**Calculated minimum direct gaps of crystals that contain selenium**

Using SIESTA 5.4.2 and vdW-DF-C09, we calculated the minimum direct gaps for 13 crystals that contain selenium, and the table shows the results. Before these calculations, the structures had been relaxed with PBE+D3(BJ). The mean atomic mass is not a calculated result. It follows directly from each crystal's formula.

| crystal | minimum direct gap (eV) | mean atomic mass (u) |
|---|---|---|
| Mo2SeS3 (P-3m1) | 1.60 | 61.18 |
| GeSnSe2S2 (Pm) | 0.37 | 68.90 |
| WMoSeS3 (P3m1) | 1.45 | 75.82 |
| ZrHf3Se2S6 (Cm) | 0.45 | 81.42 |
| MoSe2 (P6_3/mmc) | 1.47 | 84.63 |
| SiSn3Se8 (P-3m1) | 0.63 | 84.67 |
| ZrSn3Se8 (P-3m1) | 0.80 | 89.93 |
| W2SeS3 (Pm) | 1.60 | 90.47 |
| W2SeS3 (P-3m1) | 1.72 | 90.47 |
| W2SeS3 (P3m1) | 1.53 | 90.47 |
| WMoSe4 (P-3m1) | 1.34 | 99.28 |
| MoTeSe (P6_3mc) | 1.29 | 100.84 |
| HfSnSe4 (C2/m) | 0.71 | 102.18 |

There is no clear trend linking mean atomic mass and minimum direct gap among these crystals.